The table lists 16 crystals of space group P3m1 with their elastic constant C12 and mean nearest-neighbour distance, calculated with PET-MAD-S 1.6 in UPET 0.3.1.

\begin{tabular}{lrr}
\hline
crystal & C12 (GPa) & mean nearest-neighbour distance (Å) \\
\hline
HfMoC & 101.86 & 2.1819 \\
Si3Sn4C & 91.01 & 2.4355 \\
Zn5HgTe5S & 34.50 & 2.5906 \\
Zn3CdTe2Se2 & 33.20 & 2.5554 \\
GaIn2P3 & 44.67 & 2.4546 \\
AlGa2In3AsN5 & 95.11 & 2.0491 \\
AlWCN & 160.18 & 1.9541 \\
SiGe3Pb2 & 34.49 & 2.5993 \\
Ge7Pb & 35.10 & 2.4998 \\
Nb5MoP3C3 & 127.26 & 2.3077 \\
In3AsPN & 51.52 & 2.3711 \\
Al3AsN2 & 74.75 & 1.9828 \\
Ga2In4Sb3P3 & 32.06 & 2.5768 \\
Al4SbAs2P & 44.94 & 2.4613 \\
Mg3Zn4CdSe8 & 38.84 & 2.4913 \\
Hf3Mo3C2N4 & 122.67 & 2.2223 \\
\hline
\end{tabular}

The mean nearest-neighbour distance ranges from 1.9541 Å for AlWCN to 2.5993 Å for SiGe3Pb2. A higher elastic constant C12 tends to go with a smaller mean nearest-neighbour distance, though not in every case. An exception is Nb5MoP3C3: its elastic constant C12 is higher than that of Al3AsN2 (127.26 GPa against 74.75 GPa), yet its mean nearest-neighbour distance is larger (2.3077 Å against 1.9828 Å). Zn5HgTe5S and Zn3CdTe2Se2 likewise depart from the tendency. The elastic constant C12 of Zn5HgTe5S is higher (34.50 GPa against 33.20 GPa), but its mean nearest-neighbour distance, at 2.5906 Å, is larger than the 2.5554 Å of Zn3CdTe2Se2.